**Calculated mean nearest-neighbour distance, refractive index, static permittivity and birefringence of crystals of space group P-3m1 that contain oxygen**

Listed below are the mean nearest-neighbour distance, refractive index, static permittivity and birefringence of 8 crystals of space group P-3m1 that contain oxygen. All values were calculated at the r2SCAN level, with the unnamed code used throughout.

```
crystal	mean nearest-neighbour distance (Å)	long-wavelength refractive index	static relative permittivity	birefringence, extraordinary less ordinary index
Ca2MgO3	2.284	1.858	14	-0.001
Ca2CdO3	2.372	1.998	15	-0.033
Y2O3	2.270	2.028	19	-0.050
Lu2O3	2.218	2.056	20	-0.046
LaYO3	2.349	2.080	24	-0.028
Ba3CaNb2O9	2.179	2.100	80	-0.045
Ba3MgNb2O9	2.165	2.118	39	-0.033
Ba3Nb2ZnO9	2.165	2.173	52	-0.025
```

The mean nearest-neighbour distance and the refractive index are found to change in opposite directions in most cases. A departure from this tendency is seen for LaYO3 and Y2O3. Although the mean nearest-neighbour distance of LaYO3 (2.349 Å) is larger than that of Y2O3 (2.270 Å), its refractive index is higher, at 2.080 against 2.028.